For 11 selenium vacancies I give here the defect formation energy and gap between filled and empty levels. The values come from my own calculations with r2SCAN+D3(BJ), run in GPAW.

| crystal | crystal structure | defect | defect formation energy (eV) | gap between filled and empty levels (eV) |
|---|---|---|---|---|
| BiSe | P-3m1 | Se vacancy (site 1 of 3), cell of 35 atoms | 2.040 | 0.0 |
| Hf2SeS3 | P3m1 | Se vacancy, cell of 23 atoms | 4.078 | 0.1 |
| HfSe2 | CdI2 type | Se vacancy, cell of 26 atoms | 1.703 | 0.0 |
| ZrTiSeS3 | P3m1 | Se vacancy, cell of 23 atoms | 2.411 | 0.0 |
| In2TeSe | P3m1 | Se vacancy (site 2 of 2), cell of 31 atoms | 3.069 | 0.3 |
| WMoSe2S2 | Cm | Se vacancy (site 2 of 4), cell of 23 atoms | 3.103 | 0.4 |
| SnSe2 | CdI2 type | Se vacancy, cell of 26 atoms | 2.067 | 0.0 |
| W4Se3S5 | Cm | Se vacancy (site 2 of 3), cell of 23 atoms | 3.163 | 0.6 |
| W2Se3S | Pmn2_1 | Se vacancy (site 2 of 3), cell of 23 atoms | 3.144 | 0.7 |
| As2Se3 | C2/m | Se vacancy (site 1 of 3), cell of 29 atoms | 1.195 | 0.9 |
| Sn2SeS3 | P3m1 | Se vacancy, cell of 23 atoms | 1.716 | 0.4 |

Knowing the gap between filled and empty levels of a crystal in this table tells little about its defect formation energy. A mean gap between filled and empty levels of 0.6 eV for the 3 crystals that contain tungsten stands against a mean of 0.2 eV for all others.

I treat the defects as neutral and take their energies for atoms exchanged with the pure elements.